The table lists the minimum direct gap, ionisation energy and electron affinity of 7 films that contain carbon. All values come from calculations with LDA in VASP 6.6.1. The calculations use crystal structures relaxed beforehand with another method, r2SCAN.

| crystal | crystal structure | film | minimum direct gap (eV) | ionisation energy (eV) | electron affinity (eV) |
|---|---|---|---|---|---|
| Rb2PdC2(11-20) | P-3m1 | 10.7 Å | 1.3 | 2.65 | 1.492 |
| Li2CN2(100) | I4/mmm | 7.3 Å | 3.6 | 5.19 | 1.607 |
| SiC(11-20) | wurtzite | 6.2 Å, H-capped | 3.3 | 5.41 | 2.143 |
| KCSN(010) | Pbcm | 13.1 Å | 4.1 | 6.18 | 2.177 |
| Na2PdC2(11-20) | P-3m1 | 4.5 Å | 1.3 | 3.55 | 2.250 |
| GeSiC2(100) | P-4m2 | 11.0 Å, H-capped | 1.9 | 4.82 | 3.001 |
| CO2(100) | P4_12_12 | 4.0 Å | 4.7 | 8.27 | 3.633 |

In most pairs of crystals, the one with the higher ionisation energy also has the larger minimum direct gap. Against the trend, the minimum direct gap of SiC(11-20) is smaller than that of Li2CN2(100), 3.3 eV against 3.6 eV, although its ionisation energy is higher, 5.41 eV against 5.19 eV.